### Lattice parameter b, density and lattice parameter c of crystals of space group Pbcn

The lattice parameter b, density and lattice parameter c given here for 7 crystals of space group Pbcn were obtained by calculation, using PET-OMAD-S as implemented in UPET 0.3.1. Please keep in mind that the mean atomic mass follows from the formula alone and did not come out of the calculations.

\begin{tabular}{lrrrr}
\hline
crystal & mean atomic mass (u) & b (Å) & density (g/cm³) & c (Å) \\
\hline
W2C & 127 & 6.03 & 17.036 & 5.19 \\
HfO2 & 70 & 5.69 & 9.686 & 5.18 \\
GeO2 & 35 & 5.34 & 6.281 & 4.79 \\
NbO2 & 42 & 5.62 & 5.950 & 5.07 \\
V2C & 38 & 5.68 & 5.941 & 4.98 \\
CaCl2 & 37 & 7.57 & 2.276 & 6.85 \\
MgH2 & 9 & 5.39 & 1.482 & 4.91 \\
\hline
\end{tabular}

Crystals with a higher mean atomic mass mostly have a higher density as well, though not in every case. Compare V2C with GeO2. Although V2C has the higher mean atomic mass (38 u, against 35 u for GeO2), its density of 5.941 g/cm³ is lower than the 6.281 g/cm³ of GeO2. The lower density of V2C comes from the space its atoms take up. The volume per atom is 10.611 Å³, against 9.221 Å³ for GeO2, which more than offsets the heavier atoms. The density ranges from 1.482 g/cm³ for MgH2 to 17.036 g/cm³ for W2C.